I ran PBEsol calculations in VASP for 7 crystals that contain scandium, and the table collects their basal-plane product of resistivity and mean free path and transverse speed of sound.

```
crystal,basal-plane product of resistivity and mean free path (×10⁻¹⁶ Ω m²),transverse speed of sound (km/s)
Sc2Al3Ni (P-3m1),36.629,3.04
ScNbC2 (R-3m),26.284,5.43
ScIrSi3 (I4mm),19.106,2.51
Sc2AsO (R-3m),13.608,3.67
Sc2AsSe (R-3m),13.472,3.33
Y2Sc2O (P4/mmm),13.280,3.21
Sc3AlCu2 (P4/mmm),12.099,3.15
```

Between basal-plane product of resistivity and mean free path and transverse speed of sound there is no clear pattern in this table. The largest basal-plane product of resistivity and mean free path in the table belongs to Sc2Al3Ni (36.629 ×10⁻¹⁶ Ω m²), the smallest to Sc3AlCu2 (12.099 ×10⁻¹⁶ Ω m²).